Crystals of space group Fm-3m that contain oxygen: computed maximum zone-centre phonon frequency without LO shift, minimum optical phonon frequency and lattice parameter a

The table lists the maximum zone-centre phonon frequency without LO shift, minimum optical phonon frequency and lattice parameter a of 7 crystals of space group Fm-3m that contain oxygen, which we calculate with PBE in VASP 6.6.1.

| crystal | max. phonon at Γ, no LO shift (cm⁻¹) | min. optical phonon at Γ (cm⁻¹) | a (Å) |
|---|---|---|---|
| WMoO6 | 1009.69 | -575 | 7.65 |
| Sr2HfTiO6 | 824.33 | -126 | 8.08 |
| Ba2TlReO6 | 795.24 | -218 | 8.91 |
| ScPb2SbO6 | 762.32 | -136 | 8.19 |
| Ba2ZnTeO6 | 649.96 | 89 | 8.26 |
| Ba2ZnSO6 | 605.76 | -72 | 7.94 |
| Ba2ZnSeO6 | 580.96 | 102 | 8.10 |

Among the crystals, Ba2TlReO6 reaches the largest lattice parameter a with 8.91 Å, while WMoO6 shows the smallest lattice parameter a with 7.65 Å. Comparing the lattice parameter a with the maximum zone-centre phonon frequency without LO shift, we see no consistent pattern. The lattice parameter a barely separates Sr2HfTiO6 (8.08 Å) from Ba2ZnSeO6 (8.10 Å), while the maximum zone-centre phonon frequency without LO shift does: 824.33 cm⁻¹ against 580.96 cm⁻¹. We list imaginary phonon frequencies as negative numbers. Any negative entry therefore means that the structure is unstable in the given form.